**Shear modulus and minimum direct gap of crystals that contain lithium**

Below are 11 crystals that contain lithium with their shear modulus and minimum direct gap, all computed with LDA using VASP.

```
crystal                shear modulus (GPa)  minimum direct gap (eV)
LiBS2 (P3m1)                          22.2                     1.35
Li5Br2Cl3 (R-3m)                      24.9                     5.17
Li2SeO3 (Cc)                          29.4                     3.95
Li5AlTeN2 (P4/mmm)                    29.6                     0.50
Li3Sb (Fm-3m)                         29.7                     2.71
KLi2BN2 (I4/mmm)                      31.9                     3.88
Li2SO3 (Cc)                           32.9                     4.84
Li2S (antifluorite)                   36.3                     4.42
LiZnAs (half-Heusler)                 47.4                     0.79
LiMgN (half-Heusler)                  92.8                     2.78
Li3AlGa2O6 (C2/m)                     96.5                     5.00
```

The shear modulus is highest for Li3AlGa2O6 (96.5 GPa) and lowest for LiBS2 (22.2 GPa). Here the shear modulus gives no clear indication of the minimum direct gap. Close in shear modulus (29.6 GPa, 29.7 GPa), Li5AlTeN2 and Li3Sb are clearly apart in minimum direct gap (0.50 eV, 2.71 eV).